### A table of phosphorus-doped crystals with their change in volume per atom, distance to the site's neighbours and maximum gap near the Fermi level

We start from a table of 12 phosphorus-doped crystals. The columns give the change in volume per atom, distance to the site's neighbours and maximum gap near the Fermi level, which were obtained from r2SCAN+D4 calculations run in the unnamed plane-wave code.

| crystal | crystal structure | defect | change in volume (%) | mean distance to neighbours (Å) | max. gap near the Fermi level (eV) |
|---|---|---|---|---|---|
| CdHClO | P6_3mc | P-doped, cell of 32 atoms | 5.687 | 1.3927 | 1.833 |
| LiC2O2 | C2/m | P-doped, cell of 50 atoms | 3.339 | 1.5165 | 1.160 |
| SiO2 | P4_12_12 | P-doped, cell of 48 atoms | 1.398 | 1.5389 | 6.200 |
| SiC | C2/m | P-doped, cell of 72 atoms | -0.434 | 1.8852 | 0.407 |
| BiSeO | I4/mmm | P-doped, cell of 30 atoms | -0.479 | 2.2052 | 0.372 |
| ZnAl2O4 | spinel | P-doped, cell of 28 atoms | 5.598 | 2.2576 | 2.277 |
| ZnO | rock salt | P-doped, cell of 54 atoms | 2.718 | 2.2899 | 0.728 |
| AlAgO2 | R-3m | P-doped, cell of 52 atoms | 2.907 | 2.3281 | 0.791 |
| Al2CuAgTe4 | I-4 | P-doped, cell of 32 atoms | -2.259 | 2.3306 | 1.667 |
| BaAl2Se2S2 | Cccm | P-doped, cell of 28 atoms | 0.390 | 2.3510 | 2.265 |
| Al2In2SbAs3 | Pmm2 | P-doped, cell of 32 atoms | -0.652 | 2.4952 | 0.869 |
| Sr2Ca2BiSbO | I4mm | P-doped, cell of 35 atoms | -1.910 | 3.2509 | 1.175 |

If we sort by distance to the site's neighbours, P-doped Sr2Ca2BiSbO comes out on top with 3.2509 Å and P-doped CdHClO ends up last with 1.3927 Å. Now compare change in volume per atom with distance to the site's neighbours. On the whole, the crystals with a larger change in volume per atom are the ones whose distance to the site's neighbours is smaller. A departure from this is found for P-doped AlAgO2 and P-doped SiC. Although the change in volume per atom of P-doped AlAgO2 is larger (2.907 % versus -0.434 %), its distance to the site's neighbours is larger (2.3281 Å versus 1.8852 Å). The same kind of exception turns up again for P-doped ZnAl2O4 and P-doped SiO2. Here P-doped ZnAl2O4 has the larger change in volume per atom, 5.598 % against 1.398 % for P-doped SiO2, yet its distance to the site's neighbours of 2.2576 Å is larger than the 1.5389 Å found for P-doped SiO2. Look at P-doped CdHClO next to P-doped ZnAl2O4: a change in volume per atom of 5.687 % against 5.598 % is hardly a difference, but a distance to the site's neighbours of 1.3927 Å against 2.2576 Å clearly is.